**Table of mean nearest-neighbour distance, longitudinal speed of sound and Young's modulus for crystals that contain aluminium**

For 9 crystals that contain aluminium, we calculated the mean nearest-neighbour distance, longitudinal speed of sound and Young's modulus with EAM in LAMMPS, and the results are listed in the table.

```
crystal             mean nearest-neighbour distance (Å)  longitudinal speed of sound (km/s)  Young's modulus (GPa)
Al3Ag (Cu3Au type)                                2.869                               5.319                     75
Al7Ag (Fm-3m)                                     2.866                               5.782                     73
Al5Ag3 (P4/mmm)                                   2.860                               4.950                     79
TiAl5 (P-3m1)                                     2.856                               6.010                     61
Ti2Al5Pt (P2)                                     2.817                               5.201                     90
Al3Ni (Cu3Au type)                                2.688                               7.423                    175
Al5Ni (P2/m)                                      2.631                               6.342                     98
Ta3AlCo8 (C2/m)                                   2.556                               5.059                    173
Al8Co3Ni (Pm-3m)                                  2.434                               6.388                    112
```

The highest Young's modulus in the table belongs to Al3Ni, at 175 GPa, and the lowest to TiAl5, at 61 GPa. As a rule, the crystals with a higher Young's modulus have a smaller mean nearest-neighbour distance, though the rule is not strict.

Al3Ag and TiAl5 run against this: Al3Ag has the higher Young's modulus (75 GPa against 61 GPa), yet its mean nearest-neighbour distance is larger (2.869 Å against 2.856 Å). The mean Young's modulus is 76 GPa for the 3 crystals that contain silver and 118 GPa for all the others.